**Computed values of substitution energy and maximum atomic spin moment for nitrogen-doped crystals that contain oxygen**

For 8 nitrogen-doped crystals that contain oxygen, the substitution energy and maximum atomic spin moment were calculated with PBE, using GPAW. The results are given in the table below.

```
crystal	crystal structure	defect	substitution energy (eV)	max. spin moment of an atom (μB)
ZnO	wurtzite	N-doped, cell of 36 atoms	4.558	0.1
MgSn2PbO6	R3	N-doped, cell of 30 atoms	4.287	0.1
Zn3Cd2O5	Cm	N-doped, cell of 30 atoms	4.472	0.2
ZnCdO2	R3m	N-doped, cell of 28 atoms	4.562	0.2
YNbO4	P2/c	N-doped, cell of 24 atoms	5.144	0.2
ZrP2O7	Pa-3	N-doped, cell of 40 atoms	4.539	0.2
GeO2	P4_2/mnm	N-doped, cell of 24 atoms	4.259	0.3
RbNaH2O2	Pm	N-doped, +1% biaxial strain in the (001) plane, cell of 36 atoms	4.814	0.3
```

Of all crystals listed, N-doped YNbO4 has the highest substitution energy (5.144 eV), while N-doped GeO2 has the lowest (4.259 eV). Knowing the substitution energy of a crystal in this table gives no clear indication of its maximum atomic spin moment. For N-doped ZnO and N-doped ZnCdO2, the substitution energy is nearly equal (4.558 eV and 4.562 eV), while the maximum atomic spin moment differs markedly (0.1 μB and 0.2 μB). Only neutral defects are treated here, and the energies assume that atoms are exchanged with the pure elements.